Crystals that contain cadmium: formation energy and volume per atom

Listed are 15 crystals that contain cadmium and their formation energy and volume per atom. The calculations used MACE-MPA-0+D3(BJ) and were carried out in MACE.

```
crystal,structure,formation energy (eV/atom),volume per atom (Å³)
MgZnCd2Se4,P3m1,-0.7561,26.647
ZnCdO2,Pmc2_1,-1.3538,14.199
Cd2As2O7,C2/m,-1.4213,14.182
MgCdCl4,P2/c,-1.6914,23.148
Cd5Te3Se2,Cm,-0.4401,32.384
MgZn3CdS5,R3m,-0.9371,21.130
ZnCdO2,P3m1,-1.3196,14.245
Mg3Zn2Cd3S8,C2/m,-0.9677,17.869
MgZn2CdSe4,Pm,-0.7855,25.075
MgCd2HgS4,Cm,-0.7646,24.712
MgCdCl4,C2/m,-1.6888,23.160
MgAl3GaCdO8,R3m,-2.7034,10.342
ZnCdSe2,R3m,-0.6099,25.706
CdZnS2,P6_3mc,-0.7455,22.260
Zn2Cd2TeSe3,R3m,-0.5110,27.152
```

Cd5Te3Se2 has the largest volume per atom in the table, 32.384 Å³. The smallest volume per atom belongs to MgAl3GaCdO8, at 10.342 Å³. Where the formation energy is higher, the volume per atom is mostly larger too. Not every crystal fits. ZnCdO2 (P3m1) has the higher formation energy (-1.3196 eV/atom, against -1.6914 eV/atom for MgCdCl4 (P2/c)) but the smaller volume per atom (14.245 Å³, against 23.148 Å³). The mean volume per atom is 13.242 Å³ for the 4 crystals that contain oxygen and 24.477 Å³ for all others.